## Calculated maximum zone-centre phonon frequency without LO shift, formation energy and minimum optical phonon frequency for crystals that contain indium

For 10 crystals that contain indium, the maximum zone-centre phonon frequency without LO shift, formation energy and minimum optical phonon frequency were calculated with PBEsol using VASP 6.6.1, and the results are collected in the table below.

```
crystal       structure  max. phonon at Γ, no LO shift (cm⁻¹)  formation energy (eV/atom)  min. optical phonon at Γ (cm⁻¹)
ScIn3O6              R3                                 607.5                     -2.1381                           132.04
InF3               R-3c                                 581.8                     -2.5043                           109.89
LuInPd2         Heusler                                 140.7                     -0.8363                            92.70
ScGa2InO6          P3m1                                 708.8                     -2.1920                            77.56
NaIn3        Cu3Au type                                 176.1                     -0.0986                            67.02
InAuSb2           P-4m2                                 165.5                      0.0844                            33.87
AlIn3            P4/mmm                                 191.2                      0.0818                            32.66
AlInTe2            Pnma                                 345.2                     -0.2692                            19.91
InCdAgSiSe4         I-4                                 228.0                     -0.1942                            14.91
Sc2AlInN4          P4mm                                 734.0                     -1.2361                          -103.61
```

On balance, a higher formation energy goes with a lower maximum zone-centre phonon frequency without LO shift in this set. AlIn3 and LuInPd2 illustrate an exception: the formation energy of AlIn3 (0.0818 eV/atom) is higher than that of LuInPd2 (-0.8363 eV/atom), but the maximum zone-centre phonon frequency without LO shift of AlIn3 (191.2 cm⁻¹) is higher than that of LuInPd2 (140.7 cm⁻¹).

Likewise, Sc2AlInN4 has a higher formation energy than InF3 (-1.2361 eV/atom and -2.5043 eV/atom respectively), whereas its maximum zone-centre phonon frequency without LO shift, at 734.0 cm⁻¹, is higher than that of InF3, at 581.8 cm⁻¹. Of the crystals listed, InAuSb2 has the highest formation energy, at 0.0844 eV/atom, and InF3 the lowest formation energy, at -2.5043 eV/atom. Averaged over the 3 crystals that contain scandium, the formation energy is -1.8554 eV/atom. For the remaining crystals the average is -0.5338 eV/atom. A negative value in the table below should be read as an imaginary frequency, and it shows that the structure is not stable as it stands.